### Sheets that contain mercury, calculated density of states near the Fermi level and energy above the bulk

For 7 sheets that contain mercury, the density of states near the Fermi level and energy above the bulk were calculated with PBE+D3(BJ) in VASP 6.6.1 and are given in the table.

```
crystal           form  DOS within 0.2 eV of the Fermi level (states/eV per atom)  energy above the bulk (J/m²)
Hg2PI     single layer                                                       0.05                         0.288
Hg2AsI    single layer                                                       0.07                         0.288
Hg2PBr    single layer                                                       0.12                         0.310
HgPBr         2 layers                                                       0.16                         0.436
HgSnTeSe      4 layers                                                       0.17                         0.369
HgSiSeC       2 layers                                                       0.36                         0.437
HgSnSe3       3 layers                                                       0.46                         0.428
```

The highest density of states near the Fermi level in the table belongs to HgSnSe3 (0.46 states/eV per atom), the lowest to Hg2PI (0.05 states/eV per atom). On the whole, sorting by density of states near the Fermi level also sorts by energy above the bulk, with some departures. HgSnTeSe and HgPBr do not fit. The density of states near the Fermi level is higher for HgSnTeSe (0.17 states/eV per atom against 0.16 states/eV per atom), while the energy above the bulk of HgSnTeSe is lower (0.369 J/m² against 0.436 J/m²).